# Surface energy and mean nearest-neighbour distance for a set of films that contain antimony

We report the surface energy and mean nearest-neighbour distance of 17 films that contain antimony. The values were obtained from PET-MAD-S 1.6 calculations in UPET.

\begin{tabular}{lrrrr}
\hline
crystal & crystal structure & film & surface energy (J/m²) & mean nearest-neighbour distance (Å) \\
\hline
Hf3Sb2S3(10-10) & P-62m & 12.5 Å & 1.239 & 2.5423 \\
PtSbAs(001) & P2\_13 & 12.4 Å & 1.018 & 2.5335 \\
Al4SbAs2P(11-20) & P3m1 & 6.1 Å & 0.708 & 2.4201 \\
Mg4AlSb(11-20) & R-3m & 9.4 Å & 0.699 & 2.7777 \\
YPd2Sb2(100) & P4/nmm & 4.5 Å & 0.651 & 2.6799 \\
AlGa2SbAs2(11-20) & P3m1 & 8.2 Å & 0.645 & 2.4706 \\
Al2GaSb3(11-20) & P3m1 & 8.8 Å & 0.635 & 2.6501 \\
GaInSbAs(100) & Pmm2 & 6.6 Å & 0.547 & 2.6056 \\
Ga2InSb3(010) & Imm2 & 13.5 Å & 0.527 & 2.6742 \\
AlGa4Sb5(100) & Imm2 & 4.3 Å & 0.498 & 2.6142 \\
Al2Ga2InSb5(11-20) & R3m & 4.4 Å & 0.481 & 2.6343 \\
In2SbAs(11-20) & R3m & 8.8 Å & 0.475 & 2.6756 \\
In3SbP2(11-20) & P3m1 & 4.3 Å & 0.467 & 2.5475 \\
CuSbS2(100) & Pnma & 6.0 Å & 0.451 & 2.3618 \\
AlGaIn3Sb3N2(010) & Cm & 6.0 Å & 0.440 & 2.2157 \\
BiSb(001) & P2/c & 12.8 Å & 0.234 & 2.9263 \\
Sn2Sb2Te4Se(010) & Cm & 6.1 Å & 0.097 & 2.8034 \\
\hline
\end{tabular}

Across the table, the surface energy spans from 0.097 J/m² for Sn2Sb2Te4Se(010) up to 1.239 J/m² for Hf3Sb2S3(10-10). No consistent trend connects the mean nearest-neighbour distance with the surface energy in this table. Hf3Sb2S3(10-10) and In3SbP2(11-20) have nearly the same mean nearest-neighbour distance, 2.5423 Å and 2.5475 Å, but their surface energy differs clearly, 1.239 J/m² against 0.467 J/m².